Calculated formation energy and lattice parameter a of 6 crystals of the CdI2 type are collected in the table. All values were obtained with HSE06 in the unnamed plane-wave code.

```
crystal  formation energy (eV/atom)   a (Å)
Ti2N                        −1.3980  2.9734
Zr2N                        −1.3061  3.2886
Hf2N                        −1.2934  3.2260
Cu2Rh                        0.0214  2.6286
Cu2Ir                        0.0729  2.6371
Cu2Ru                        0.2348  2.5878
```

Zr2N has the largest lattice parameter a in the table, and Cu2Ru has the smallest lattice parameter a. Where the lattice parameter a is larger, the formation energy is usually lower.

Compared with Ti2N, Zr2N has a larger lattice parameter a (3.2886 Å against 2.9734 Å) but a higher formation energy (−1.3061 eV/atom against −1.3980 eV/atom), contrary to the trend. Along the series Ti2N 2.9734 Å, Zr2N 3.2886 Å, Hf2N 3.2260 Å, the lattice parameter a changes direction as the element moves down its group. The 3 crystals that contain nitrogen have a mean lattice parameter a of 3.1627 Å, compared with 2.6178 Å for the others.